The table below gives the mean nearest-neighbour distance, density and band gap of 8 crystals that contain antimony, calculated with PBEsol in GPAW. Do not confuse the mean atomic mass with the calculated values. It is taken from the formula.

| crystal | mean nearest-neighbour distance (Å) | density (g/cm³) | mean atomic mass (u) | band gap (eV) |
|---|---|---|---|---|
| Al2GaSb3 (I-4m2) | 2.657 | 4.678 | 81.5 | 0.7 |
| AlGaInSbAs2 (C2) | 2.538 | 5.054 | 80.5 | 0.2 |
| Sb2Se5 (Fdd2) | 2.464 | 5.083 | 91.2 | 1.0 |
| ScNiSb (half-Heusler) | 2.610 | 6.840 | 75.1 | 0.3 |
| GeSn2Sb (Cm) | 2.820 | 7.153 | 108.0 | 0.0 |
| Ce2GaSb4As (Cmmm) | 3.093 | 8.029 | 114.0 | 0.0 |
| Tl3SbTe3 (R3m) | 3.013 | 8.033 | 159.7 | 0.2 |
| AuPdSn4Sb4 (C222) | 2.816 | 8.540 | 126.5 | 0.0 |

As a rule, the crystals with a larger mean nearest-neighbour distance have a smaller band gap, though the rule is not strict. A counterexample is Al2GaSb3, which has a larger mean nearest-neighbour distance than AlGaInSbAs2 (2.657 Å against 2.538 Å) and still a band gap that is larger (0.7 eV against 0.2 eV). With PBEsol, calculated band gaps usually come out smaller than measured ones.